Maximum gap near the Fermi level and maximum shift of a host atom calculated for point defects in crystals that contain germanium

The table lists the maximum gap near the Fermi level and maximum shift of a host atom of 11 point defects in crystals that contain germanium, as calculated with r2SCAN+rVV10 in VASP.

```
crystal     crystal structure                                                defect  max. gap near the Fermi level (eV)  max. shift of a host atom (Å)
GeBi3SbTe7               P3m1                     Te interstitial, cell of 37 atoms                                 0.5                          1.083
GeSe                     Pnma                          Se vacancy, cell of 31 atoms                                 0.7                          0.502
GeSb2Te4                  R3m            Sb vacancy (site 2 of 2), cell of 27 atoms                                 0.4                          0.428
ScGe2SbTe5               P3m1                          Sb vacancy, cell of 35 atoms                                 0.6                          0.254
ScGeBi3Te7               P3m1            Te vacancy (site 4 of 7), cell of 35 atoms                                 0.4                          0.251
Ge2Bi2Te5               P-3m1                     Ge interstitial, cell of 37 atoms                                 0.6                          0.251
GeBiSb3Te7               P3m1            Sb vacancy (site 3 of 3), cell of 35 atoms                                 0.5                          0.215
GeC                  P6_3/mmc                      H interstitial, cell of 37 atoms                                 0.5                          0.205
GeBi2Te4                  R3m  Te vacancy (next to 3 Bi and 3 Ge), cell of 27 atoms                                 0.3                          0.188
GeO                    P4/nmm                          Ge vacancy, cell of 31 atoms                                 1.3                          0.167
GeSnO2                 P4/nmm                   Sn-on-Ge antisite, cell of 32 atoms                                 0.6                          0.074
```

For these crystals, the maximum shift of a host atom cannot be judged from the maximum gap near the Fermi level, as no clear trend is seen. The 4 crystals that contain antimony have a mean maximum shift of a host atom of 0.495 Å, the others one of 0.234 Å.